The 6 crystals of space group Cmmm in the table were treated with HSE12s in the unnamed code, and their band gap and lattice parameter a are given as calculated.

| crystal | band gap (eV) | a (Å) |
|---|---|---|
| BaZn3O4 | 1.9 | 5.6798 |
| TaWMo4 | 0.0 | 4.4667 |
| SrCd2O3 | 1.0 | 4.4611 |
| TiTaMo4 | 0.0 | 4.4331 |
| SrZn2O3 | 2.0 | 4.1182 |
| SrCu2O3 | 0.0 | 3.9382 |

Among these crystals, the lattice parameter a is largest for BaZn3O4 (5.6798 Å) and smallest for SrCu2O3 (3.9382 Å). Across the table, the band gap varies without evident dependence on the lattice parameter a. With a lattice parameter a of 4.4611 Å, SrCd2O3 nearly matches TiTaMo4 at 4.4331 Å, yet the band gap differs markedly, 1.0 eV against 0.0 eV. Of the crystals listed, 3 contain strontium. Their lattice parameter a averages 4.1725 Å, that of the others 4.8599 Å.